Computed Fermi velocity and density of states near the Fermi level in crystals that contain niobium

Calculations with LDA, performed in Elk 10.4.9, provide the Fermi velocity and density of states near the Fermi level of the 13 crystals that contain niobium gathered in the following table. All calculations start from crystal structures that were first relaxed with PBE+D3(BJ). The mean atomic mass listed in the table follows from the formula alone and was not computed.

```
crystal  structure  mean Fermi velocity (×10⁵ m/s)  mean atomic mass (u)  DOS within 0.2 eV of the Fermi level (states/eV per atom)
NbBiI         P3m1                             2.6                142.93                                                      1.107
NbTe2    CdI2 type                             4.6                116.04                                                      0.658
NbSbI          R3m                             2.6                113.86                                                      0.994
NbSbI         P3m1                             3.4                113.86                                                      0.878
NbBiCl        P3m1                             4.2                112.45                                                      0.572
NbSe2    CdI2 type                             5.2                 83.62                                                      0.547
NbPI          P3m1                             3.0                 83.59                                                      1.003
NbSbCl         R3m                             4.3                 83.37                                                      0.516
NbSbCl        P3m1                             4.2                 83.37                                                      0.538
NbAs2       I4/mmm                             8.1                 80.92                                                      0.469
NbSeS          R3m                             2.3                 67.98                                                      0.890
NbPCl         P3m1                             3.2                 53.11                                                      0.772
NbS2     CdI2 type                             4.9                 52.34                                                      0.539
```

In terms of density of states near the Fermi level, the table spans from NbAs2, at 0.469 states/eV per atom, up to NbBiI, at 1.107 states/eV per atom. In most cases, a crystal with a higher Fermi velocity than another has a lower density of states near the Fermi level.

Not every pair follows this pattern. Although NbSe2 has a higher Fermi velocity than NbSbCl (R3m), 5.2 ×10⁵ m/s versus 4.3 ×10⁵ m/s, its density of states near the Fermi level of 0.547 states/eV per atom is higher than that of NbSbCl (R3m), which is 0.516 states/eV per atom. When one element is replaced by the next down its group of the periodic table, the density of states near the Fermi level rises at each step: NbS2 0.539 states/eV per atom, NbSe2 0.547 states/eV per atom, NbTe2 0.658 states/eV per atom. The mean density of states near the Fermi level is 0.995 states/eV per atom among the 4 crystals that contain iodine and 0.611 states/eV per atom among the remaining ones.